We calculated the minimum direct gap and volume per atom of 10 crystals of two elements with LDA+SOC in VASP 6.6.1 and give the results in the table.

```
crystal     structure  minimum direct gap (eV)  volume per atom (Å³)
SnTe              R3m                    0.227                  30.5
SiSn           P6_3mc                    0.229                  26.7
SnS2        CdI2 type                    1.605                  21.7
Li2Te    antifluorite                    3.000                  21.6
HfS2        CdI2 type                    1.491                  20.7
AlP       zinc blende                    3.185                  20.2
SiS2         P4_2/nmc                    1.675                  19.8
Li2Se    antifluorite                    3.379                  16.9
Li2S     antifluorite                    4.346                  14.6
BP        zinc blende                    3.377                  11.4
```

The volume per atom is largest for SnTe (30.5 Å³) and smallest for BP (11.4 Å³). Crystals with a larger volume per atom mostly have a smaller minimum direct gap, though not in every case. This does not hold for SnS2 against HfS2. With 21.7 Å³ its volume per atom is larger than the 20.7 Å³ of HfS2, but its minimum direct gap is larger: 1.605 eV compared with 1.491 eV. The 3 crystals that contain tin have a mean volume per atom of 26.3 Å³, the others one of 17.9 Å³. Replacing one element by the next heavier one of its group raises the volume per atom each time: Li2S 14.6 Å³, Li2Se 16.9 Å³, Li2Te 21.6 Å³.